### Crystals that contain iridium: mean nearest-neighbour distance and density

The table lists the mean nearest-neighbour distance and density of 13 crystals that contain iridium, calculated with SevenNet-0 in SevenNet. The mean atomic mass was obtained from the formula and is not an output of the runs.

```
crystal           mean atomic mass (u)  mean nearest-neighbour distance (Å)  density (g/cm³)
IrSn4 (Ccce)                       133                                 2.79              9.2
HfCoIrSi2 (Cmme)                    97                                 2.40             11.1
NiCu3PtIr (P3m1)                   106                                 2.58             13.4
InCuAgIr (Pmmm)                    120                                 2.77             12.2
TiIr3O8 (P2/m)                      63                                 1.98              9.5
NbIr (Pmma)                        143                                 2.77             14.6
HfIrSi2 (Pmn2_1)                   107                                 2.59             11.4
HfIrRu2O8 (Pmmm)                    58                                 2.01              8.5
Ni4Pt3IrSi8 (Pm)                    77                                 2.36              9.3
Sr4IrSbO8 (C2/m)                    57                                 2.15              6.3
TiIr3O8 (Cmmm)                      63                                 1.98              9.5
Cd8Ni3Ir3 (C2/m)                   118                                 2.67             11.1
TiIrRu2O8 (Pmmm)                    48                                 1.98              7.3
```

The density and the mean atomic mass tend to rise together: a higher density usually comes with a higher mean atomic mass. HfCoIrSi2 and IrSn4 go against this tendency. HfCoIrSi2 has the higher density (11.1 g/cm³ against 9.2 g/cm³), yet its mean atomic mass is lower: 97 u against 133 u. Although its atoms are heavier, IrSn4 is the less dense of the two. Its atoms take up more room, 24.00 Å³ per atom against 14.47 Å³ for HfCoIrSi2.